## A table of point defects in crystals that contain lithium with their maximum atomic spin moment and maximum gap near the Fermi level

This table holds calculated maximum atomic spin moment and maximum gap near the Fermi level for 17 point defects in crystals that contain lithium. The method was PBEsol, run in ABINIT 10.8.3.

```
crystal    crystal structure                                             defect  max. spin moment of an atom (μB)  max. gap near the Fermi level (eV)
Li5AgCl6               P-3m1                         Se-doped, cell of 48 atoms                              0.41                                2.62
SrLiTiH6               F-43m                         Pt-doped, cell of 36 atoms                              0.83                                1.59
Li3CrO4               Pmn2_1                                            12.5% F                              1.67                                2.38
Li6BrCl5                P2/m         Cl vacancy (site 2 of 3), cell of 23 atoms                              0.01                                2.76
KLiTe                 P4/nmm  12.5% Co, +1.5% biaxial strain in the (001) plane                              1.71                                0.51
LiAlO2                  R-3m                       Al vacancy, cell of 51 atoms                              0.30                                6.13
LiInSi2O6               C2/c                         Ga-doped, cell of 40 atoms                              0.29                                3.50
LiNbO3                   R3c                       Li vacancy, cell of 39 atoms                              0.09                                3.25
Li4TiO4                 Cmcm                         In-doped, cell of 36 atoms                              0.18                                4.07
Li4PH                 I4_1/a                          C-doped, cell of 24 atoms                              0.32                                0.50
LiAgCl2                 R-3m                         Co-doped, cell of 28 atoms                              1.93                                0.92
Li4ZrO4                 Cmcm                                            12.5% N                              0.69                                2.99
LiVF3                    R3c                                             25% Ti                              2.59                                0.60
Li2CrF6             P4_2/mnm                         Sb-doped, cell of 36 atoms                              2.17                                2.14
LiTaO3                   R3c                         Zr-doped, cell of 40 atoms                              0.07                                3.61
Li2TaNbO6                 R3  Ta-on-Li antisite (site 2 of 2), cell of 40 atoms                              0.46                                2.64
LiNbF6                   R-3                                            16.7% O                              0.67                                3.29
```

On the whole, a crystal with a larger maximum atomic spin moment has a smaller maximum gap near the Fermi level. This is a tendency, not a law. Compare Li3CrO4 with 12.5% F and C-doped Li4PH. Li3CrO4 with 12.5% F has the larger maximum atomic spin moment, 1.67 μB against 0.32 μB. But its maximum gap near the Fermi level, 2.38 eV, is larger than the 0.50 eV of C-doped Li4PH.

Of all the crystals here, LiVF3 with 25% Ti has the largest maximum atomic spin moment: 2.59 μB. At the other end sits the Cl vacancy in Li6BrCl5, with 0.01 μB. The mean maximum atomic spin moment is 1.81 μB for the 3 crystals that contain fluorine, and 0.64 μB for the rest.